For 9 films that contain antimony, the band gap and mean nearest-neighbour distance were calculated with PBEsol, using GPAW, and the results are collected in the following table.

```
crystal,crystal structure,film,band gap (eV),mean nearest-neighbour distance (Å)
PbSb2(001),–,"7 Å, Sb at the surface",0.0,3.3553
Ca2Sb(100),I4/mmm,4.7 Å,0.4,3.0914
Ge2BiSbTe5(010),Cm,9.1 Å,0.0,2.8001
Cu2Sn2Sb(0001),–,"13 Å, Sb at the surface",0.0,2.6578
AlSb(11-20),–,"11 Å, Sb at the surface",1.1,2.6447
GaSb(10-10),–,"11 Å, Sb at the surface",0.4,2.6183
In2SbP(11-20),R3m,6.6 Å,0.3,2.6045
GaCoAgSb(100),Pmn2_1,6.3 Å,0.0,2.4541
B2SbAs(11-20),R3m,5.3 Å,0.0,2.0723
```

PbSb2(001) stands at the upper end of the range, with a mean nearest-neighbour distance of 3.3553 Å, and B2SbAs(11-20) at the lower end, with 2.0723 Å. The mean nearest-neighbour distance and the band gap show no discernible correlation here. For Cu2Sn2Sb(0001) and AlSb(11-20) the mean nearest-neighbour distance is practically the same (2.6578 Å and 2.6447 Å), whereas the band gap is not (0.0 eV and 1.1 eV).